### Crystals that contain zinc: volume per atom and band gap

For 17 crystals that contain zinc, the table gives the volume per atom and band gap as calculated with r2SCAN in GPAW 26.7.0.

| crystal | volume per atom (Å³) | band gap (eV) |
|---|---|---|
| CaZnC2O6 (R-3) | 10.71 | 4.8 |
| Na2ZnSiO4 (Pc) | 12.56 | 3.9 |
| Zn5CdS6 (P3m1) | 20.35 | 2.1 |
| Zn3Al3As2PS3 (Cm) | 20.81 | 2.1 |
| Mg3Zn2CdTe6 (P31m) | 32.08 | 1.9 |
| HfZnN2 (I4_1/amd) | 11.35 | 1.5 |
| Li2Zn2AsP (P-4m2) | 16.31 | 1.3 |
| ZnCd2Se3 (I-4m2) | 26.61 | 1.2 |
| Zn3MoN4 (P2_1) | 12.33 | 0.6 |
| La2ZnAgSb4 (P-4m2) | 26.66 | 0.0 |
| TiZnIr2 (Heusler) | 14.10 | 0.0 |
| ZnCd3Te4 (Cmmm) | 27.46 | 0.0 |
| ZnCuO2 (P4/mmm) | 9.50 | 0.0 |
| ZnCuH3 (cubic perovskite) | 8.49 | 0.0 |
| ZnAg2PbS4 (I-42m) | 23.64 | 0.0 |
| ZnPtSn2 (P-3m1) | 21.01 | 0.0 |
| TiZnAg2 (Heusler) | 16.11 | 0.0 |

The volume per atom does not follow the band gap in any clear way here. Averaging the volume per atom gives 26.62 Å³ over the 4 crystals that contain cadmium and 15.66 Å³ over the others.